**Lithium-doped crystals that contain oxygen: maximum gap near the Fermi level and distance to the site's neighbours**

Here we have 10 lithium-doped crystals that contain oxygen. For each one, the maximum gap near the Fermi level and distance to the site's neighbours were calculated with PBEsol in Quantum ESPRESSO.

| crystal | crystal structure | defect | max. gap near the Fermi level (eV) | mean distance to neighbours (Å) |
|---|---|---|---|---|
| Na2Ta4O11 | R-3c | Li-doped, cell of 34 atoms | 3.503 | 2.541 |
| BaNaSrClO6 | F-43m | Li-doped, cell of 40 atoms | 1.533 | 2.207 |
| Mg3ZnO4 | Pm-3m | Li-doped, cell of 32 atoms | 3.278 | 2.149 |
| MgH2O2 | – | Li-doped, sheet, cell of 35 atoms | 3.201 | 2.147 |
| MgZnO2 | P4/mmm | Li-doped, −1.5% biaxial strain in the (001) plane, cell of 32 atoms | 2.220 | 2.132 |
| MgO2 | R-3m | Li-doped, cell of 24 atoms | 2.611 | 2.105 |
| InGaZnO4 | R3m | Li-doped, cell of 28 atoms | 1.666 | 2.015 |
| MgZn2O3 | P3m1 | Li-doped, cell of 36 atoms | 1.418 | 1.978 |
| Cu2GeO4 | I4_1/amd | Li-doped, cell of 28 atoms | 0.658 | 1.974 |
| MnCuO2 | P-1 | Li-doped, cell of 32 atoms | 0.461 | 1.822 |

In the table, Li-doped Na2Ta4O11 has the largest distance to the site's neighbours. That value is 2.541 Å. At the other end sits Li-doped MnCuO2, with 1.822 Å. The maximum gap near the Fermi level and the distance to the site's neighbours tend to move together. A larger maximum gap near the Fermi level usually comes with a larger distance to the site's neighbours. There can be exceptions. Not every pair follows this. For Li-doped MgO2, the maximum gap near the Fermi level is 2.611 eV, above the 1.533 eV of Li-doped BaNaSrClO6. But the distance to the site's neighbours of Li-doped MgO2 is 2.105 Å, which is smaller than the 2.207 Å of Li-doped BaNaSrClO6.